We collect here the gap between filled and empty levels and maximum atomic spin moment of 10 point defects in crystals that contain fluorine. Each value was computed with LDA using CP2K. The atomic positions and cell shapes had been optimised with PBE in advance.

```
crystal	crystal structure	defect	gap between filled and empty levels (eV)	max. spin moment of an atom (μB)
Ca2NF	R-3m	Ca vacancy, cell of 27 atoms	0.186	0.55
InHF2	P4/mmm	12.5% O	0.000	0.91
ZrZnF6	Fm-3m	Zr vacancy, cell of 31 atoms	0.000	0.47
NaBiBr2F2	P4mm	Br-on-Na antisite, +2% biaxial strain in the (001) plane, cell of 24 atoms	0.290	1.03
AlF3	Cmcm	Sn-doped, cell of 24 atoms	0.267	0.82
RbMnF3	cubic perovskite	Mn vacancy, cell of 29 atoms	0.000	4.77
RbBiF6	R-3	F interstitial, +2% biaxial strain in the (0001) plane, cell of 25 atoms	1.011	0.49
PbClF	P6_3/mmc	12.5% O	0.162	0.85
InOF	Fddd	Zn-doped, cell of 24 atoms	0.000	0.18
GaF3	R-3c	V-doped, cell of 32 atoms	0.091	2.00
```

Of the crystals listed, the Mn vacancy in RbMnF3 has the largest maximum atomic spin moment, at 4.77 μB. The smallest maximum atomic spin moment belongs to Zn-doped InOF, at 0.18 μB. Within this table, the gap between filled and empty levels and the maximum atomic spin moment show no evident correlation.